We tabulate the mean nearest-neighbour distance and formation energy for 18 crystals of four elements. Every entry was calculated. The method is optB88-vdW, and the program is CP2K.

```
crystal      structure  mean nearest-neighbour distance (Å)  formation energy (eV/atom)
Hg6Te3Se2S        P3m1                               2.7540                       −0.14
TiPtSiGe          P2_1                               2.5560                       −0.48
ZnCd2Hg3Te6       P3m1                               2.8414                       −0.25
Zr3NbW2N6           Cm                               2.2171                       −1.14
Pd2SiGeS6           Cm                               2.2415                       −0.59
TiVW2C2             Pm                               2.0830                       −0.45
TaWCN             P3m1                               2.2099                       −0.58
Zr2MoSnS8         P3m1                               2.5551                       −1.17
Hf3Ti2MoN6        C2/m                               2.1653                       −1.82
ZnCd3SeS3           Cm                               2.4906                       −0.77
Zn2SiGeSb4         I-4                               2.6578                        0.02
GaInTeS           Fmmm                               2.8285                       −0.41
TaMoCN             R3m                               2.1408                       −0.65
Cd6TeSeS4           Cm                               2.7335                       −0.61
SiGe2Sn3C2        Cmm2                               2.1978                        0.62
Al3In2As3N2        R3m                               2.2672                       −0.32
Y4SbAsS3         P-6m2                               2.7946                       −1.76
WSnTe2Se2          P-1                               2.6802                       −0.15
```

In this table, the mean nearest-neighbour distance and the formation energy show no clear relation. The largest mean nearest-neighbour distance belongs to ZnCd2Hg3Te6, with 2.8414 Å. The smallest belongs to TiVW2C2, with 2.0830 Å.